This memo covers 14 crystals of space group C2/m. Their density, Young's modulus, bulk modulus and volume per atom were calculated with SevenNet using SevenNet-l3i5, and the results are tabulated below.

```
crystal	density (g/cm³)	Young's modulus (GPa)	bulk modulus (GPa)	volume per atom (Å³)
Zr2HfN3	9.23	318.23	246	12.08
AuPd2Pt12	19.26	158.42	231	15.81
Ta2Nb2CrN5	10.62	170.48	224	10.47
NbW3Si6Ge2	9.19	238.64	205	14.43
Co4Ir	12.17	268.35	204	11.67
WMo2Si2Ge4	8.96	209.61	188	14.88
HfMoN2	11.25	189.89	184	11.16
Y6ScGaN8	5.71	233.64	165	13.81
HfSnO4	7.04	122.95	164	14.20
GeO2	5.12	157.19	162	11.31
Ni2Cu3	9.05	149.83	159	11.31
NaCuO2	4.07	73.23	64	12.08
CaMnTe2	5.02	45.76	38	28.98
Ca4TeCI2	3.78	33.02	22	30.41
```

On the whole, crystals with a higher density also have a higher bulk modulus. Compare Co4Ir with Zr2HfN3: density 12.17 g/cm³ against 9.23 g/cm³, bulk modulus 204 GPa against 246 GPa. Here the higher density comes with a lower bulk modulus, contrary to the tendency. For bulk modulus, the extremes are Zr2HfN3 at 246 GPa and Ca4TeCI2 at 22 GPa, the former being the highest and the latter the lowest in the table.